# Table of volume per atom and density for crystals that contain tin

For 18 crystals that contain tin I computed the volume per atom and density with HISS. The calculations were carried out in the unnamed plane-wave code, and the table summarizes the results. The mean atomic mass column requires no calculation, as it is determined by the formula of each crystal.

| crystal | volume per atom (Å³) | density (g/cm³) | mean atomic mass (u) |
|---|---|---|---|
| Cu2ZnSnS4 (I-4) | 19.95 | 4.6 | 55 |
| HfSnO4 (Cmmm) | 12.15 | 8.2 | 60 |
| Ti2Sn (P6_3/mmc) | 17.73 | 6.7 | 71 |
| Cu5Sn (R32) | 13.53 | 8.9 | 73 |
| SiGe2Sn (P-4m2) | 24.33 | 5.0 | 73 |
| Cu3Sn (Pmmn) | 14.28 | 9.0 | 77 |
| Cu2ZnSnSe4 (I-4) | 23.15 | 5.6 | 78 |
| V6SnPb (Pm-3) | 14.86 | 8.8 | 79 |
| TiSn (NiAs type) | 21.89 | 6.3 | 83 |
| CoCuAgSn (Pmmm) | 14.76 | 9.8 | 87 |
| PdSnBr6 (R-3) | 29.02 | 5.0 | 88 |
| GeSn (zinc blende) | 28.13 | 5.6 | 96 |
| In2Ni2SnSb (P-4m2) | 19.46 | 8.4 | 98 |
| Mo3Sn (Pm-3n) | 16.08 | 10.5 | 102 |
| NiAgPd4Sn2 (Pmmm) | 15.73 | 10.9 | 104 |
| CoRu5Sn6 (C2/m) | 19.15 | 9.2 | 106 |
| CoCuAuSn (Pmmm) | 14.64 | 12.4 | 110 |
| In2Ag2SnSb (P-4m2) | 25.03 | 7.6 | 114 |

The density and the volume per atom broadly run against each other in this table. A higher density usually comes with a smaller volume per atom. I find a departure from this tendency in Mo3Sn and HfSnO4. The density is 10.5 g/cm³ for Mo3Sn and 8.2 g/cm³ for HfSnO4, so it is higher for Mo3Sn, yet the volume per atom of Mo3Sn, 16.08 Å³, is larger than the 12.15 Å³ of HfSnO4. Although Mo3Sn has the larger volume per atom, it is the denser of the two. The reason is that its atoms are heavier on average, with a mean atomic mass of 102 u against 60 u for HfSnO4. Of the crystals in the table, PdSnBr6 has the largest volume per atom, 29.02 Å³, and HfSnO4 has the smallest, 12.15 Å³.